## Degree of spin polarisation near the Fermi level, volume per atom, maximum atomic spin moment and formation energy of crystals of four elements

Calculated values of the degree of spin polarisation near the Fermi level, volume per atom, maximum atomic spin moment and formation energy are reported for 7 crystals of four elements. The unnamed code was used throughout, with PBE as the method.

```
crystal             degree of spin polarisation (%)  volume per atom (Å³)  max. spin moment of an atom (μB)  formation energy (eV/atom)
BaLiTiH6 (F-43m)                                100                  13.7                               0.5                      −0.189
TiSnPb3C3 (P3m1)                                 46                  20.5                               1.6                       1.108
BaCu2GeO4 (P-3m1)                                49                  17.2                               0.1                      −1.006
ZnNiIN (R3m)                                     41                  17.8                               1.1                       0.454
MgCoAgSb (Pmn2_1)                                15                  17.5                               0.3                       0.039
BaLaCo2O6 (P4/mmm)                               76                  11.7                               1.7                      −1.945
Cr2CoAuO4 (C2/m)                                 99                  11.6                               2.4                      −1.230
```

Of all entries, TiSnPb3C3 shows the largest volume per atom (20.5 Å³) and Cr2CoAuO4 the smallest (11.6 Å³). A tendency for the formation energy to be higher in crystals whose volume per atom is larger can be seen in the table. This tendency does not hold for BaCu2GeO4 and BaLiTiH6. Although BaCu2GeO4 has the larger volume per atom of the two (17.2 Å³ against 13.7 Å³), its formation energy, −1.006 eV/atom, is lower than that of BaLiTiH6, −0.189 eV/atom. Averaged over the 3 crystals that contain oxygen, the volume per atom is 13.5 Å³. For the rest of the table, the average is 17.4 Å³. Measured volumes are, as a rule, slightly smaller than those calculated with PBE. The calculated densities are accordingly somewhat too low.